We calculated the longitudinal speed of sound, Drude plasma energy and elastic constant C44 of 11 crystals that contain aluminium with PBEsol as implemented in Quantum ESPRESSO, and the table that follows reports the values obtained.

| crystal | structure | longitudinal speed of sound (km/s) | Drude plasma energy (eV) | C44 (GPa) |
|---|---|---|---|---|
| Li2AlPd | F-43m | 5.18 | 7.4 | 54 |
| SrAl4 | I4/mmm | 5.54 | 4.4 | 18 |
| AlCu | NiAs type | 5.87 | 6.2 | 52 |
| Al3NiCu2 | P-3m1 | 6.24 | 6.6 | 56 |
| Al2NiCu | P4/mmm | 6.41 | 6.9 | 120 |
| Al3NiRhRu | P4mm | 6.83 | 4.4 | 120 |
| Al2CoRu | P4/mmm | 7.18 | 5.2 | 136 |
| TiAl2Co | P4/mmm | 7.36 | 4.4 | 132 |
| TiAl | P4/mmm | 7.45 | 4.9 | 121 |
| NbAl3 | I4/mmm | 7.81 | 1.7 | 110 |
| TiAl3 | I4/mmm | 8.27 | 4.3 | 98 |

Crystals with a higher longitudinal speed of sound tend to have a lower Drude plasma energy, although the trend is not strict. One pair that departs from this trend is Al2NiCu and SrAl4. Although the longitudinal speed of sound of Al2NiCu is higher (6.41 km/s compared with 5.54 km/s), its Drude plasma energy of 6.9 eV is higher than the 4.4 eV found for SrAl4. The Drude plasma energy spans a range from 1.7 eV for NbAl3 up to 7.4 eV for Li2AlPd.